Table of band gap, electron affinity and ionisation energy for films with (010) faces

PBEsol calculations in VASP give the band gap, electron affinity and ionisation energy shown below for 7 films with (010) faces.

```
crystal,crystal structure,film,band gap (eV),electron affinity (eV),ionisation energy (eV)
K4C4S3N4O(010),–,"13 Å, O at the surface",4.3,1.4,5.7
LaYSc2O6(010),Cm,3.5 Å,2.9,2.3,5.2
Ge2SeS(010),Cm,3.8 Å,1.0,4.0,5.0
CdSb(010),Pbca,4.1 Å,0.9,3.6,4.5
Si4GeSn(010),Imm2,"8.0 Å, H-capped",0.8,3.7,4.5
CdHg2Te3(010),–,"14 Å, Te at the surface",0.6,4.5,5.0
Ge2TeS(010),Cm,10.0 Å,0.5,4.2,4.7
```

Where the electron affinity is larger, the band gap is usually smaller. An exception: Ge2SeS(010) has the larger electron affinity (4.0 eV against 3.6 eV for CdSb(010)) but a larger band gap (1.0 eV against 0.9 eV). The largest band gap belongs to K4C4S3N4O(010) (4.3 eV), the smallest to Ge2TeS(010) (0.5 eV). Averaged over the 3 crystals that contain germanium, the band gap is 0.8 eV. For the rest it is 2.2 eV.